# Progress table: Poisson's ratio, Young's modulus, elastic constant C44 and elastic constant C12 of crystals of space group I-42d

Below are the Poisson's ratio, Young's modulus, elastic constant C44 and elastic constant C12 for 10 crystals of space group I-42d. I obtained every value from PET-OMat-S calculations run in UPET.

| crystal | Poisson's ratio | Young's modulus (GPa) | C44 (GPa) | C12 (GPa) |
|---|---|---|---|---|
| SnSe2 | 0.218 | 14 | 11 | -1 |
| NaInS2 | 0.356 | 27 | 17 | 26 |
| MgHfAs2 | 0.377 | 40 | 17 | 45 |
| SiSe2 | 0.220 | 31 | 20 | -2 |
| KMnO2 | 0.305 | 54 | 24 | 26 |
| Hg2SeS | 0.343 | 42 | 24 | 39 |
| MgZnSe2 | 0.315 | 56 | 29 | 41 |
| AlCuTe2 | 0.313 | 56 | 29 | 41 |
| ZnSnAs2 | 0.270 | 70 | 37 | 39 |
| GaCuS2 | 0.298 | 92 | 49 | 61 |

Broadly, a crystal with a higher Young's modulus also has a higher elastic constant C44 in these results. I note an exception in MgHfAs2 compared with SiSe2: its Young's modulus is higher (40 GPa versus 31 GPa), while its elastic constant C44 is lower (17 GPa versus 20 GPa). GaCuS2 comes out with the highest Young's modulus in the table, 92 GPa, while the lowest Young's modulus, 14 GPa, belongs to SnSe2.